The table below lists the mean nearest-neighbour distance and surface energy of 14 films that contain cobalt, calculated with SevenNet-0 in SevenNet 0.13.0.

<table>
<tr><th>crystal</th><th>crystal structure</th><th>film</th><th>mean nearest-neighbour distance (Å)</th><th>surface energy (J/m²)</th></tr>
<tr><td>Al2CoPt(010)</td><td>Pmc2_1</td><td>10.3 Å</td><td>2.4514</td><td>1.36</td></tr>
<tr><td>MnGaCo2(110)</td><td>Heusler</td><td>4.0 Å</td><td>2.4392</td><td>1.87</td></tr>
<tr><td>LaCoSi(100)</td><td>P4/nmm</td><td>10.1 Å</td><td>2.4816</td><td>1.01</td></tr>
<tr><td>Co6Ru(100)</td><td>C2/m</td><td>3.9 Å</td><td>2.3316</td><td>2.66</td></tr>
<tr><td>ZnCo3Si5(11-20)</td><td>P3m1</td><td>3.8 Å</td><td>2.2876</td><td>1.21</td></tr>
<tr><td>Al3CoRu2(100)</td><td>Cmmm</td><td>4.1 Å</td><td>2.4575</td><td>2.10</td></tr>
<tr><td>FeCo(110)</td><td>CsCl type</td><td>9.9 Å</td><td>2.4241</td><td>2.05</td></tr>
<tr><td>Al5Co2Rh3(100)</td><td>C2/m</td><td>6.0 Å</td><td>2.4507</td><td>2.38</td></tr>
<tr><td>CoNi2Cu(110)</td><td>Pmm2</td><td>8.0 Å</td><td>2.4274</td><td>1.61</td></tr>
<tr><td>Co2Pd4Si3(010)</td><td>Amm2</td><td>5.2 Å</td><td>2.3562</td><td>1.80</td></tr>
<tr><td>CoCu(001)</td><td>P2/m</td><td>14.2 Å</td><td>2.4364</td><td>1.53</td></tr>
<tr><td>AlCo2Ni(100)</td><td>I4/mmm</td><td>3.6 Å</td><td>2.4044</td><td>2.14</td></tr>
<tr><td>MnCoGe(11-20)</td><td>P6_3/mmc</td><td>6.1 Å</td><td>2.4344</td><td>1.55</td></tr>
<tr><td>CoNiSiGe(110)</td><td>Pmm2</td><td>6.8 Å</td><td>2.3344</td><td>0.75</td></tr>
</table>

Between mean nearest-neighbour distance and surface energy, the table shows no evident trend.